**Computed volume per atom and effective hole mass for crystals that contain mercury**

This table brings together 6 crystals that contain mercury and reports their volume per atom and effective hole mass, which we compute with HISS in the unnamed code.

```
crystal       structure  volume per atom (Å³)  hole mass (mₑ)
Cu2HgSiS4         I-42m                 19.29           0.529
Cu2HgSiSe2S2       Fmm2                 20.87           0.473
Cu2HgSiSe4        I-42m                 22.49           0.314
MgHg4S5           I-4m2                 24.79           0.324
MgHg4Se5          I-4m2                 28.26           0.173
Ag2HgSnTe3S          Cc                 31.12           0.271
```

The table shows a tendency for the effective hole mass to decrease as the volume per atom increases. One exception involves MgHg4S5 and Cu2HgSiSe4. Although MgHg4S5 has the larger volume per atom, with 24.79 Å³ against 22.49 Å³, its effective hole mass of 0.324 mₑ is larger than that of Cu2HgSiSe4, 0.314 mₑ. Of all entries, Ag2HgSnTe3S shows the largest volume per atom (31.12 Å³), while Cu2HgSiS4 shows the smallest (19.29 Å³).